Table of density and lattice parameter a for crystals of space group P-43m that contain phosphorus

For 12 crystals of space group P-43m that contain phosphorus, the density and lattice parameter a were calculated with PET-OMat-S+D3(BJ), using UPET 0.3.1. The table collects the results. The mean atomic mass in the table follows from the formula alone and needs no calculation.

| crystal | density (g/cm³) | a (Å) | mean atomic mass (u) |
|---|---|---|---|
| B4Sb3P | 5.699 | 5.041 | 55 |
| In4BiP3 | 5.547 | 6.108 | 95 |
| In4Sb3P | 5.454 | 6.386 | 107 |
| In4As3P | 5.335 | 6.060 | 89 |
| In4SbP3 | 5.034 | 6.058 | 84 |
| Ga4As3P | 4.992 | 5.623 | 67 |
| In4AsP3 | 4.949 | 5.948 | 78 |
| Ga3InP4 | 4.331 | 5.558 | 56 |
| B4SbP3 | 4.167 | 4.684 | 32 |
| Al4Sb3P | 3.928 | 5.973 | 63 |
| Al4As3P | 3.415 | 5.613 | 45 |
| Al4AsP3 | 2.746 | 5.504 | 34 |

Of all entries, In4Sb3P shows the largest lattice parameter a and B4SbP3 the smallest lattice parameter a. As a rule, though not without exceptions, a higher mean atomic mass goes with a larger lattice parameter a in this table.

The tendency does not hold for B4Sb3P and Al4As3P. The mean atomic mass of B4Sb3P is higher (55 u against 45 u), but its lattice parameter a is smaller (5.041 Å against 5.613 Å). Averaged over the 6 crystals that contain indium, the lattice parameter a is 6.020 Å. For the remaining crystals it is 5.406 Å. Changing one element down its group gives the series Al4As3P 5.613 Å, Ga4As3P 5.623 Å, In4As3P 6.060 Å, in which the lattice parameter a rises at each step.